### Films that contain titanium: mean nearest-neighbour distance, surface energy and density of states near the Fermi level

Using VASP 6.6.1 and PBE, I worked out the mean nearest-neighbour distance, surface energy and density of states near the Fermi level of 16 films that contain titanium. The results are gathered in the table.

\begin{tabular}{lrrrrr}
\hline
crystal & crystal structure & film & mean nearest-neighbour distance (Å) & surface energy (J/m²) & DOS within 0.2 eV of the Fermi level (states/eV per atom) \\
\hline
TiSb2(101) & I4/mcm & 4.4 Å & 2.788 & 0.87 & 0.989 \\
TiAl(11-20) & WC type & 8.6 Å & 2.738 & 1.50 & 0.925 \\
YTiSi(100) & P4/nmm & 8.1 Å & 2.717 & 1.58 & 0.961 \\
TiPd3(0001) & P6\_3/mmc & 6.8 Å & 2.674 & 1.54 & 0.496 \\
HfTiGe2(010) & Amm2 & 3.8 Å & 2.666 & 1.66 & 1.204 \\
Ti3Te4(001) & C2/m & 6.2 Å & 2.643 & 0.62 & 0.916 \\
TiAgPd2(100) & Pmmn & 9.2 Å & 2.637 & 1.31 & 0.684 \\
TiAl6W(010) & C2/m & 3.8 Å & 2.635 & 1.86 & 1.103 \\
TiTa2Si6(001) & C222 & 6.6 Å & 2.584 & 2.36 & 0.975 \\
TiGe2(100) & Fddd & 3.8 Å & 2.542 & 1.36 & 0.691 \\
TiTaC2(110) & P4/mmm & 6.6 Å & 2.150 & 1.52 & 0.288 \\
Ti2CN(110) & P4/mmm & 6.4 Å & 2.094 & 1.41 & 0.320 \\
ZrTiN2(100) & Pmmn & 7.7 Å & 2.074 & 2.35 & 0.420 \\
TiC(110) & rock salt & 6.1 Å & 2.032 & 3.48 & 0.230 \\
LiTiO2(110) & P4/mmm & 4.2 Å & 1.988 & 0.64 & 0.356 \\
TiIrO4(100) & I-4m2 & 7.7 Å & 1.907 & 0.58 & 0.350 \\
\hline
\end{tabular}

The density of states near the Fermi level and the mean nearest-neighbour distance largely move in step: the higher the one, the larger the other, as a rule. The rule does not hold for TiTa2Si6(001) compared with TiPd3(0001). Its density of states near the Fermi level is higher (0.975 states/eV per atom versus 0.496 states/eV per atom), but its mean nearest-neighbour distance is smaller (2.584 Å versus 2.674 Å). Of all the crystals in the table, TiSb2(101) has the largest mean nearest-neighbour distance, 2.788 Å. The smallest mean nearest-neighbour distance, 1.907 Å, belongs to TiIrO4(100).